Point defects in crystals that contain zirconium and their change in volume per atom, maximum gap near the Fermi level and maximum atomic spin moment

The change in volume per atom, maximum gap near the Fermi level and maximum atomic spin moment given below for 7 point defects in crystals that contain zirconium were obtained from PBE calculations performed with the unnamed plane-wave code.

| crystal | crystal structure | defect | change in volume (%) | max. gap near the Fermi level (eV) | max. spin moment of an atom (μB) |
|---|---|---|---|---|---|
| ZrHfSiGeO8 | I-4 | V-doped, cell of 48 atoms | −1.666 | 0.8 | 0.9 |
| ZrSi2N4 | Pm | 6.25% O | −1.750 | 1.1 | 0.1 |
| ZrHfO4 | C2/m | 16.7% Sb | 0.667 | 2.4 | 0.1 |
| Ba2SrZr2SnO9 | Cmmm | N-doped, cell of 30 atoms | 0.758 | 2.7 | 0.6 |
| Zr3HfO8 | Pmm2 | 12.5% F | −0.274 | 3.5 | 0.1 |
| ZrHfGe2O8 | I-4 | Al-doped, cell of 24 atoms | −0.225 | 3.9 | 0.1 |
| ZrHf3O8 | Amm2 | Y-doped, cell of 24 atoms | 2.172 | 4.3 | 0.1 |

Y-doped ZrHf3O8 shows the largest change in volume per atom of all entries, 2.172 %. At the other end of the range lies ZrSi2N4 with 6.25% O, with −1.750 %. Crystals with a larger change in volume per atom generally also have a larger maximum gap near the Fermi level, although the trend is not without exceptions. A comparison of ZrHfO4 with 16.7% Sb and Zr3HfO8 with 12.5% F runs against this tendency. ZrHfO4 with 16.7% Sb has the larger change in volume per atom of the two (0.667 % against −0.274 %), while its maximum gap near the Fermi level (2.4 eV) is smaller than that of Zr3HfO8 with 12.5% F (3.5 eV).